Below are calculated values of distance to the site's neighbours, maximum gap near the Fermi level and change in volume per atom for 15 point defects in crystals that contain oxygen. The calculations used r2SCAN in VASP 6.6.1.

```
crystal	crystal structure	defect	mean distance to neighbours (Å)	max. gap near the Fermi level (eV)	change in volume (%)
KTaO3	cubic perovskite	12.5% Pb	2.8019	2.7	0.524
Ti2N2O	Cmc2_1	P-doped, cell of 30 atoms	2.3906	0.9	1.497
InCuO2	P6_3/mmc	Pb-doped, cell of 32 atoms	2.3388	0.5	2.540
Ca2Nb2O7	Fd-3m	Bi-doped, cell of 44 atoms	2.2732	2.0	0.582
SrSnB2O6	R-3	Bi-doped, cell of 40 atoms	2.2240	3.0	2.625
HfTiO4	C2/m	16.7% Bi	2.2162	1.8	3.377
Hf2SiGeO8	I-4	Zr-doped, cell of 24 atoms	2.2102	5.0	0.587
MgZrTiO5	Amm2	5% N	2.1218	1.4	0.768
ZrGeO4	I4_1/a	Bi-doped, cell of 24 atoms	2.0969	2.3	5.612
SnO2	P4_2/mnm	Co-doped, cell of 24 atoms	1.9257	0.7	-3.411
Cu2O	Pn-3m	Mg-doped, cell of 24 atoms	1.9140	0.7	2.056
MgZn2O3	P3m1	Ga-doped, cell of 24 atoms	1.8993	1.6	1.065
SnSe2O6	Pa-3	Al-doped, cell of 36 atoms	1.8889	3.8	-3.409
W3MoO12	Pmm2	V-doped, cell of 32 atoms	1.8216	0.7	-0.665
MgMoO4	P2/c	V-doped, cell of 24 atoms	1.7899	2.5	-1.186
```

These data show no clear trend of maximum gap near the Fermi level with change in volume per atom. The largest maximum gap near the Fermi level here is 5.0 eV, for Zr-doped Hf2SiGeO8. The smallest is 0.5 eV, for Pb-doped InCuO2.